Calculated band gaps of crystals that contain gallium

The table below gives calculated band gaps for 16 crystals that contain gallium, obtained with PW91 as implemented in ABINIT. Before these calculations, all geometries had been optimised using PBEsol. Unlike the other columns, the mean atomic mass comes straight from the composition and involves no calculation of the crystal. The calculations say nothing about whether all of these crystals can be made. Some have only ever been proposed in theory.

| crystal | mean atomic mass (u) | band gap (eV) |
|---|---|---|
| GaIn2Sb3 (I-4m2) | 111 | 0.000 |
| Al2Ga3Sb4As (Imm2) | 83 | 0.417 |
| Al2GaSb3 (P3m1) | 81 | 0.492 |
| GaAs (zinc blende) | 72 | 0.429 |
| Ga3As2N (Cmc2_1) | 62 | 0.697 |
| GaAl3As4 (P3m1) | 56 | 1.085 |
| GaInN2 (P3m1) | 53 | 0.396 |
| GaN (rock salt) | 42 | 0.565 |
| ZnGa4CdO8 (F-43m) | 42 | 2.100 |
| Al2Ga3InN6 (Cm) | 38 | 1.830 |
| YGa2BN4 (Pm) | 37 | 1.416 |
| ScGaN2 (R-3m) | 36 | 1.471 |
| AlGa2N3 (P6_3mc) | 35 | 2.553 |
| AlGa2BN4 (Pm) | 29 | 2.975 |
| ScAl2GaN4 (P4mm) | 28 | 0.790 |
| GaAl3N4 (Cm) | 26 | 3.518 |

- At 3.518 eV, the band gap of GaAl3N4 is the largest in the table, whereas that of GaIn2Sb3, at 0.000 eV, is the smallest.
- In most cases, the entries with a higher mean atomic mass are those with a smaller band gap.
- The trend does not hold for ZnGa4CdO8 and ScAl2GaN4. Although ZnGa4CdO8 has the higher mean atomic mass of the two (42 u versus 28 u), its band gap of 2.100 eV is larger than that of ScAl2GaN4 (0.790 eV).
- Averaged over the 3 entries that contain antimony, the band gap is 0.303 eV, compared with 1.525 eV for the rest.